For 6 sheets that contain fluorine, we worked out the energy above the bulk, ionisation energy, electron affinity and mean nearest-neighbour distance. The method was PBE+D3(BJ), and the program was GPAW 26.7.0. The table shows the values.

\begin{tabular}{lrrrrr}
\hline
crystal & form & energy above the bulk (J/m²) & ionisation energy (eV) & electron affinity (eV) & mean nearest-neighbour distance (Å) \\
\hline
K2Pb3C3O9F2 & 2 layers & 0.52 & 5.10 & 1.99 & 1.712 \\
AlOF & 3 layers & 0.29 & 7.93 & 2.35 & 1.858 \\
CuAgF4 & 2 layers & 0.53 & 6.93 & 6.88 & 1.906 \\
BaSnF4 & single layer & 0.26 & 5.56 & 1.42 & 2.344 \\
SrSbSe2F & single layer & 0.63 & 4.79 & 4.76 & 2.591 \\
SrIF & 2 layers & 0.29 & 6.71 & 2.21 & 2.813 \\
\hline
\end{tabular}

The electron affinity and the energy above the bulk tend to rise together. A crystal with a larger electron affinity usually has a higher energy above the bulk too. AlOF does not fit the trend when compared with K2Pb3C3O9F2. It has the larger electron affinity of the two (2.35 eV and 1.99 eV). However, its energy above the bulk is lower (0.29 J/m² and 0.52 J/m²). In the table, the energy above the bulk ranges from 0.26 J/m² for BaSnF4 to 0.63 J/m² for SrSbSe2F. So SrSbSe2F has the highest energy above the bulk and BaSnF4 the lowest energy above the bulk.